**Single layers: calculated electron affinity, ionisation energy and band gap**

Listed below are 11 single layers together with their electron affinity, ionisation energy and band gap, as calculated with PBEsol+SOC using GPAW 26.7.0. The crystal structures used in these calculations had previously been relaxed with PBE.

| crystal | electron affinity (eV) | ionisation energy (eV) | band gap (eV) |
|---|---|---|---|
| MoSe2 | 3.968 | 5.294 | 1.327 |
| ZrS2 | 5.347 | 6.420 | 1.073 |
| WS2 | 5.494 | 5.532 | 0.000 |
| TeO2 | 3.688 | 6.115 | 2.427 |
| ZrSeS | 5.375 | 5.817 | 0.443 |
| HfO2 | 3.236 | 6.713 | 3.478 |
| HfTiSe2S2 | 5.436 | 5.463 | 0.000 |
| Zr2SeS3 | 5.354 | 6.071 | 0.717 |
| ZrSe2 | 5.208 | 5.493 | 0.285 |
| WSe2 | 3.693 | 4.921 | 1.228 |
| Zr2Se3S | 5.300 | 5.665 | 0.365 |

Of all entries, WS2 shows the largest electron affinity and HfO2 the smallest, with values of 5.494 eV and 3.236 eV. The band gap and the electron affinity tend to move in opposite directions: where the band gap is larger, the electron affinity is mostly smaller.

The trend does not hold for Zr2SeS3 and ZrSe2. Although the band gap of Zr2SeS3 is larger, at 0.717 eV compared with 0.285 eV, its electron affinity is larger: 5.354 eV against 5.208 eV. Averaged over the 6 crystals that contain sulfur, the electron affinity is 5.384 eV. For the remaining crystals the mean is 3.959 eV.